The table lists the elastic constant C12, elastic constant C44, elastic constant C11 and minimum optical phonon frequency of 8 crystals that contain chromium, calculated with PET-OMat-S in UPET.

| crystal | structure | C12 (GPa) | C44 (GPa) | C11 (GPa) | min. optical phonon at Γ (cm⁻¹) |
|---|---|---|---|---|---|
| Ti2CrB2 | P4/mbm | 115 | 183 | 429.2 | 179.91 |
| CrFeCo2P2 | P-62m | 112 | 113 | 324.0 | 127.98 |
| CrGaFeCo | F-43m | 124 | 106 | 126.2 | 158.21 |
| CrRu3Si4 | R3 | 136 | 73 | 348.9 | 146.07 |
| TaCrN2 | P4/mmm | 255 | 51 | 404.4 | -113.66 |
| Cr4AlPbC2 | P-6m2 | 72 | 25 | 215.1 | 57.86 |
| CrMoS6 | Fm-3m | 35 | 8 | 159.6 | -182.20 |
| Na3CrI6 | P-31c | 10 | 5 | 19.2 | 20.07 |

Of the crystals listed, Ti2CrB2 has the highest minimum optical phonon frequency, at 179.91 cm⁻¹, and CrMoS6 the lowest, at -182.20 cm⁻¹. Crystals with a higher elastic constant C44 tend to have a higher minimum optical phonon frequency as well, though not without exceptions. One departure from this is found for CrFeCo2P2 compared with CrGaFeCo. The elastic constant C44 is higher for CrFeCo2P2 (113 GPa against 106 GPa), but the minimum optical phonon frequency is lower (127.98 cm⁻¹ against 158.21 cm⁻¹). Negative entries in the phonon frequency table stand for imaginary frequencies, which indicate that the structure is not stable in the form given.